For 9 sheets that contain chlorine I calculated the band gap and electron affinity with r2SCAN+D3(BJ), using GPAW 26.7.0, and collected the results in the table below. Before these calculations, the structures had been relaxed with a different method, PBE+D3(BJ).

```
crystal                   form  band gap (eV)  electron affinity (eV)
CuCl2                 2 layers          0.744                    6.39
Al2PCl                2 layers          0.949                    5.35
CaCdCl4               2 layers          4.613                    3.81
CdCl2             single layer          4.596                    3.79
ZnCdCl4               2 layers          4.556                    3.65
ZnCl2                 2 layers          4.692                    3.35
MgZnCl4               2 layers          5.190                    3.09
Mg2ZnCl6          single layer          5.804                    2.65
CaCl2     parallel, Cl over Ca          6.091                    2.32
```

The electron affinity ranges from 2.32 eV for CaCl2 up to 6.39 eV for CuCl2. Looking down the columns, crystals with a larger electron affinity usually show a smaller band gap. For CaCdCl4 and ZnCdCl4, the electron affinity is 3.81 eV and 3.65 eV, and the band gap is 4.613 eV and 4.556 eV. Here the crystal with the larger electron affinity has the larger band gap, against the tendency. If you take the 4 entries that contain zinc, their electron affinity averages 3.19 eV. For the others the average is 4.33 eV.